# Calculated values of density, mean nearest-neighbour distance and density of states near the Fermi level for crystals that contain silicon

The following table contains calculated density, mean nearest-neighbour distance and density of states near the Fermi level for 13 crystals that contain silicon. The calculations were done with PBEsol in VASP. Note on the mean atomic mass: it follows from the formula and does not depend on the calculations.

\begin{tabular}{lrrrrr}
\hline
crystal & structure & mean atomic mass (u) & density (g/cm³) & mean nearest-neighbour distance (Å) & DOS within 0.2 eV of the Fermi level (states/eV per atom) \\
\hline
SiPb & CsCl type & 117.64 & 8.56 & 3.095 & 0.59 \\
Y2AlSi2 & Immm & 52.19 & 4.37 & 2.666 & 0.47 \\
LaPt2SiGe & Pmm2 & 125.96 & 11.34 & 2.618 & 0.53 \\
TiWSi4 & Cmmm & 57.34 & 7.01 & 2.612 & 0.37 \\
SiGeSn2 & Fmm2 & 84.53 & 6.38 & 2.610 & 0.37 \\
ZrW3Si2Ge2 & Pmm2 & 105.52 & 11.12 & 2.583 & 0.46 \\
W2Si & I4/mcm & 131.92 & 15.29 & 2.510 & 0.56 \\
Pt6Si2Pb & P-6 & 159.32 & 16.84 & 2.508 & 0.19 \\
Ti3IrSi4 & Pm & 56.02 & 6.58 & 2.473 & 0.56 \\
TiPtSi2 & P2\_1/m & 74.78 & 8.11 & 2.462 & 0.32 \\
TiPt6Si2 & P-62m & 141.61 & 15.90 & 2.457 & 0.26 \\
Si3Pb & P-3m1 & 72.86 & 5.00 & 2.429 & 0.18 \\
Hf5AlSiC3 & R3m & 98.36 & 10.86 & 2.374 & 0.31 \\
\hline
\end{tabular}

As a rule, though with some exceptions, I find a larger mean nearest-neighbour distance for crystals whose density of states near the Fermi level is higher. The tendency does not hold for Ti3IrSi4 and TiWSi4. The density of states near the Fermi level of Ti3IrSi4 is higher (0.56 states/eV per atom, against 0.37 states/eV per atom for TiWSi4). Its mean nearest-neighbour distance is smaller (2.473 Å, against 2.612 Å).

Calculations of this kind cannot tell whether every crystal listed here can be synthesised, and some are known only as computed structures.